The following table holds calculated volume per atom, band gap and bulk modulus for 10 crystals that contain gallium. The calculations used PBEsol and were run in the unnamed plane-wave code.

<table>
<tr><th>crystal</th><th>volume per atom (Å³)</th><th>band gap (eV)</th><th>bulk modulus (GPa)</th></tr>
<tr><td>Ga2GeO5 (C2/c)</td><td>11.10</td><td>2.6</td><td>164.0</td></tr>
<tr><td>Ga6PN5 (P3m1)</td><td>12.61</td><td>0.0</td><td>156.4</td></tr>
<tr><td>GaIn3N4 (Amm2)</td><td>14.42</td><td>0.0</td><td>144.2</td></tr>
<tr><td>Ga3In2As2N3 (C2)</td><td>16.84</td><td>0.0</td><td>108.8</td></tr>
<tr><td>AlGa5SbP5 (P3m1)</td><td>21.43</td><td>0.0</td><td>75.6</td></tr>
<tr><td>AgGaS2 (I-42d)</td><td>20.96</td><td>0.9</td><td>72.5</td></tr>
<tr><td>GaCuSe2 (P-4m2)</td><td>21.48</td><td>0.0</td><td>71.1</td></tr>
<tr><td>AlGa2InSb2AsP (Cm)</td><td>26.20</td><td>0.4</td><td>59.8</td></tr>
<tr><td>Al2GaInSb4 (Pmm2)</td><td>30.25</td><td>0.4</td><td>50.4</td></tr>
<tr><td>SrAlGaS4 (P4/nbm)</td><td>22.90</td><td>2.5</td><td>38.7</td></tr>
</table>

As a tendency, the bulk modulus is lower in those crystals whose volume per atom is larger. Compare AlGa5SbP5 and AgGaS2: the first has the larger volume per atom, 21.43 Å³ against 20.96 Å³, but its bulk modulus is higher, 75.6 GPa against 72.5 GPa. The bulk modulus ranges from 38.7 GPa for SrAlGaS4 to 164.0 GPa for Ga2GeO5. The mean bulk modulus is 56.1 GPa for the 4 crystals that contain aluminium and 119.5 GPa for the others.